# Calculated ionisation energy and electron affinity for single layers that contain tellurium

The ionisation energy and electron affinity of 10 single layers that contain tellurium are tabulated below. I obtained them from calculations with rVV10, carried out in Quantum ESPRESSO.

| crystal | ionisation energy (eV) | electron affinity (eV) |
|---|---|---|
| Sc2TeSe2 | 5.75 | 4.7 |
| YSiTe3 | 5.67 | 4.8 |
| PbBi2Te4 | 5.52 | 4.6 |
| GeBi2Te4 | 5.34 | 4.4 |
| GeSnBi4Te8 | 5.19 | 4.5 |
| PbAs2Te2Se2 | 5.19 | 4.6 |
| SnSb2Te4 | 5.11 | 4.5 |
| MoTe2 | 4.98 | 4.0 |
| WMoTe4 | 4.96 | 3.9 |
| WTe2 | 4.77 | 3.8 |

Sc2TeSe2 has the highest ionisation energy in the table, at 5.75 eV, and WTe2 the lowest ionisation energy, at 4.77 eV. Ionisation energy and electron affinity broadly move together. Most crystals with a higher ionisation energy also have a larger electron affinity. Not every crystal fits. Compared with GeSnBi4Te8, GeBi2Te4 has a higher ionisation energy (5.34 eV versus 5.19 eV) but a smaller electron affinity (4.4 eV versus 4.5 eV).